We calculate the band gap on the k-point mesh and net spin moment per atom outside the frozen 4f shells of 6 crystals of four elements with r2SCAN, running VASP, and collect the results in this table. All structures use geometries that PBE+U relaxed beforehand. Zero stands for any gap under 0.1 eV. The calculations do not produce the mean atomic mass. We compute it from the formula.

```
crystal             mean atomic mass (u)  gap on the k-point mesh (eV)  net moment per atom, without frozen 4f (μB)
K3DyV2O8 (P-3m1)                   36.41                          3.52                                         0.00
HoV2InO8 (P4/nnc)                  42.47                          1.52                                         0.00
Ho2CoPtO6 (P2_1/c)                 67.99                          1.36                                         0.30
PrMnGeO5 (P-1)                     43.56                          1.00                                         0.50
CaTb3Mn4O12 (Pm)                   46.43                          0.00                                         0.75
BaErMn4O7 (P1)                     48.95                          0.00                                         0.07
```

The data show a tendency for the net spin moment per atom outside the frozen 4f shells to fall as the band gap on the k-point mesh rises, so crystals with a larger band gap on the k-point mesh mostly show a smaller net spin moment per atom outside the frozen 4f shells. Compare PrMnGeO5 with BaErMn4O7: PrMnGeO5 has a larger band gap on the k-point mesh (1.00 eV against 0.00 eV), and still its net spin moment per atom outside the frozen 4f shells is larger (0.50 μB against 0.07 μB).